Defect formation energy and maximum atomic spin moment in point defects in crystals that contain potassium

VASP calculations with PBE provided the defect formation energy and maximum atomic spin moment of the 15 point defects in crystals that contain potassium in the table.

<table>
<tr><th>crystal</th><th>crystal structure</th><th>defect</th><th>defect formation energy (eV)</th><th>max. spin moment of an atom (μB)</th></tr>
<tr><td>K5Te3</td><td>I4/m</td><td>K vacancy (6-fold site), cell of 31 atoms</td><td>1.6</td><td>0.116</td></tr>
<tr><td>K4BeAsP</td><td>R3m</td><td>P-on-Be antisite, cell of 28 atoms</td><td>0.4</td><td>0.165</td></tr>
<tr><td>KNb2CuO6</td><td>R32</td><td>K vacancy, cell of 39 atoms</td><td>2.2</td><td>0.254</td></tr>
<tr><td>K2TiF6</td><td>P-3m1</td><td>F interstitial, cell of 28 atoms</td><td>0.9</td><td>0.344</td></tr>
<tr><td>CsKTeCl6</td><td>F-43m</td><td>Cl vacancy, cell of 35 atoms</td><td>1.8</td><td>0.359</td></tr>
<tr><td>KNaBr2F8</td><td>I422</td><td>Li interstitial, cell of 25 atoms</td><td>-2.5</td><td>0.436</td></tr>
<tr><td>KBrO3</td><td>R3m</td><td>Br interstitial, cell of 46 atoms</td><td>1.6</td><td>0.441</td></tr>
<tr><td>K2PtBr4</td><td>P4/mmm</td><td>Pt-on-Br antisite, +2.4% biaxial strain in the (001) plane, cell of 28 atoms</td><td>4.6</td><td>0.602</td></tr>
<tr><td>KTaO3</td><td>P4/mmm</td><td>Ta vacancy, −1% biaxial strain in the (001) plane, cell of 29 atoms</td><td>17.9</td><td>0.609</td></tr>
<tr><td>KBe2BO3F2</td><td>R32</td><td>B vacancy, cell of 35 atoms</td><td>11.4</td><td>0.708</td></tr>
<tr><td>KNaSb2O6</td><td>R3</td><td>Sb vacancy (site 1 of 2), cell of 29 atoms</td><td>12.2</td><td>0.729</td></tr>
<tr><td>K3Ta2NbO9</td><td>P-3m1</td><td>Ta vacancy, cell of 29 atoms</td><td>16.9</td><td>0.834</td></tr>
<tr><td>KBa3Ru2O9</td><td>P6_3/mmc</td><td>O interstitial, cell of 31 atoms</td><td>0.2</td><td>1.654</td></tr>
<tr><td>KCrS2</td><td>R-3m</td><td>S interstitial, cell of 29 atoms</td><td>1.7</td><td>2.957</td></tr>
<tr><td>K2MnPI</td><td>Ima2</td><td>K interstitial, cell of 31 atoms</td><td>0.0</td><td>4.195</td></tr>
</table>

In this table the maximum atomic spin moment and the defect formation energy show no clear relation. The maximum atomic spin moment of the Pt-on-Br antisite in K2PtBr4 (0.602 μB) is close to that of the Ta vacancy in KTaO3 (0.609 μB). Their defect formation energy, however, differs clearly, at 4.6 eV and 17.9 eV.

The highest and lowest values of the defect formation energy are those of the Ta vacancy in KTaO3 (17.9 eV) and the Li interstitial in KNaBr2F8 (-2.5 eV). Among the crystals, the 7 that contain oxygen average 8.9 eV in defect formation energy, against 1.1 eV for the remainder. The defects considered are neutral. Their energies are given with respect to exchange of atoms with the pure elements.